# Summary of mean nearest-neighbour distance and band gap for sheets that contain antimony

For 9 sheets that contain antimony, the mean nearest-neighbour distance and band gap were calculated with PBE, using CP2K, and are summarised in the table.

```
crystal      mean nearest-neighbour distance (Å)  band gap (eV)
Bi4Sb2Se9                                  2.892           0.58
SbAsS3                                     2.636           0.84
Sb2As2Te5Se                                2.873           0.26
TaSbSe4                                    2.635           0.00
InSbSe3                                    2.800           0.70
Bi4Sb2Te9                                  3.098           0.66
Bi4Sb2S9                                   2.757           0.74
InSbTe3                                    3.011           0.35
ScSbTe2S                                   2.879           0.81
```

Within this set, the band gap cannot be inferred from the mean nearest-neighbour distance, as no clear relation between them is seen. Nearly equal values of the mean nearest-neighbour distance are found for Sb2As2Te5Se and ScSbTe2S (2.873 Å, 2.879 Å), but the band gap is clearly different (0.26 eV against 0.81 eV). A mean band gap of 0.80 eV is obtained for the 3 crystals that contain sulfur, compared with 0.42 eV for the rest.